### Surface energy and density of states near the Fermi level of films with (0001) faces that contain nickel

So we have 9 films with (0001) faces that contain nickel. For each, the table shows the surface energy and density of states near the Fermi level, calculated with PBE. The code was GPAW 26.7.0.

| crystal | crystal structure | film | surface energy (J/m²) | DOS within 0.2 eV of the Fermi level (states/eV per atom) |
|---|---|---|---|---|
| Ni3Sn(0001) | P6_3/mmc | 4.3 Å | 1.34 | 1.459 |
| Ni(0001) | hcp | 6.1 Å | 1.86 | 2.095 |
| NiIr2(0001) | CdI2 type | 6.4 Å | 2.06 | 1.568 |
| Ga3Ni2(0001) | P-3m1 | 9.8 Å | 1.35 | 0.369 |
| Fe4CoNi2(0001) | R-3m | 11.5 Å | 2.09 | 0.935 |
| NiRe3(0001) | P6_3/mmc | 6.6 Å | 2.98 | 0.986 |
| Fe2Ni(0001) | P-3m1 | 7.4 Å | 2.19 | 1.223 |
| Al3Ni2(0001) | P-3m1 | 14.7 Å | 1.70 | 0.263 |
| Fe3Ni2(0001) | R-3m | 8.2 Å | 2.23 | 1.388 |

- For the surface energy, the two ends are NiRe3(0001) at 2.98 J/m² and Ni3Sn(0001) at 1.34 J/m².
- What about the surface energy and the density of states near the Fermi level? In this table I don't see a clear link between them.
- The surface energy of Ni3Sn(0001) is 1.34 J/m². For Ga3Ni2(0001) it's 1.35 J/m². Almost the same. But the density of states near the Fermi level is 1.459 states/eV per atom for one and 0.369 states/eV per atom for the other.